### Table of volume per atom and density for crystals of three elements

Listed below are 12 crystals of three elements with their volume per atom and density. The values were calculated in VASP 6.6.1 at the rSCAN level. The mean atomic mass in the table was not a result of the calculations but followed from the formula.

```
crystal,volume per atom (Å³),density (g/cm³),mean atomic mass (u)
ZnAl2O4 (spinel),9.38,4.638,26.19
NbMoN2 (P6_3/mmc),10.46,8.611,54.22
SrCoO3 (cubic perovskite),10.91,5.925,38.91
Al4CoNi3 (P4/mmm),11.57,6.154,42.87
Si3GeC2 (Cm),13.15,3.809,30.15
NiRuGe2 (P2_1/m),14.15,8.950,76.26
LiMgP (half-Heusler),17.75,1.940,20.74
EuRhGe3 (I4mm),19.51,8.046,94.55
Li2NbSe2 (P-4m2),20.48,4.294,52.95
LaPtSn (P-62m),23.86,10.502,150.90
Mg2InTl (F-43m),24.89,6.135,91.95
GeSb2Te4 (I-4m2),31.93,6.140,118.08
```

In most cases, a higher density went with a higher mean atomic mass. NbMoN2 and GeSb2Te4 went against this. With a density of 8.611 g/cm³, NbMoN2 exceeded GeSb2Te4, at 6.140 g/cm³, yet the mean atomic mass of NbMoN2 was 54.22 u and thus lower than the 118.08 u of GeSb2Te4. Compared with NbMoN2, GeSb2Te4 had heavier atoms but a larger volume per atom (31.93 Å³ against 10.46 Å³), and this made it the less dense of the two.